Volume per atom, formation energy and shear modulus for a set of crystals that contain titanium

I ran PET-MAD-S 1.6 calculations in UPET 0.3.1 for 9 crystals that contain titanium, and the table below gives the volume per atom, formation energy and shear modulus that came out of them.

```
crystal               volume per atom (Å³)  formation energy (eV/atom)  shear modulus (GPa)
MgTiB4 (P6/mmm)                       8.92                       -0.65                147.8
Ti2NbVN4 (C2/m)                       9.61                       -1.59                142.0
Ti2Nb2C3N (I4/mmm)                   10.65                       -1.10                179.2
Zr2TiN3 (P2/m)                       11.37                       -1.93                137.5
Ti6VW3Si6 (P312)                     14.88                       -0.68                104.3
Ti3TaZn2Si2 (Cmcm)                   14.90                       -0.41                 54.0
HfTi2TaSi4Ge4 (C222)                 15.47                       -0.41                 93.7
Ti2W5 (Fmmm)                         16.04                       -0.05                 71.9
ZrHfTi2S8 (P1)                       18.70                       -1.50                 43.2
```

- The volume per atom tends to move opposite to the shear modulus, in the sense that crystals whose shear modulus is higher mostly have a smaller volume per atom.
- Not every pair fits, though. Ti2Nb2C3N has a shear modulus of 179.2 GPa and MgTiB4 one of 147.8 GPa, so Ti2Nb2C3N is the one with the higher shear modulus, and still its volume per atom of 10.65 Å³ is larger than the 8.92 Å³ of MgTiB4.
- No crystal in the table has a shear modulus above that of Ti2Nb2C3N, which is 179.2 GPa, or below that of ZrHfTi2S8, which is 43.2 GPa.